### Effective electron mass and density for a set of crystals that contain cadmium

For 8 crystals that contain cadmium, the effective electron mass and density were calculated in SIESTA 5.4.2 at the PBE level and are listed below.

```
crystal   structure  electron mass (mₑ)  density (g/cm³)
K4CdP2         R-3m                0.27            2.178
Mg3CdO4       Pm-3m                0.24            4.665
MgCdSnO3       Pmm2                0.42            4.673
Mg3Cd2O5     I4/mmm                0.21            5.371
ZnCdSnO3       Pmm2                0.41            5.383
Zn5CdO6          Cm                0.12            5.779
AlInCdO4        R3m                0.20            5.872
CdSnO3          R32                0.13            6.805
```

The highest density in the table belongs to CdSnO3 (6.805 g/cm³), the lowest to K4CdP2 (2.178 g/cm³). Crystals with a larger effective electron mass mostly have a lower density, though not in every case. One exception: MgCdSnO3 has the larger effective electron mass (0.42 mₑ against 0.27 mₑ for K4CdP2), yet its density (4.673 g/cm³) is higher than that of K4CdP2 (2.178 g/cm³). Comparing ZnCdSnO3 with Mg3CdO4 gives another exception. The effective electron mass is larger for ZnCdSnO3 (0.41 mₑ, compared with 0.24 mₑ for Mg3CdO4), yet the density of ZnCdSnO3 is higher (5.383 g/cm³, compared with 4.665 g/cm³ for Mg3CdO4).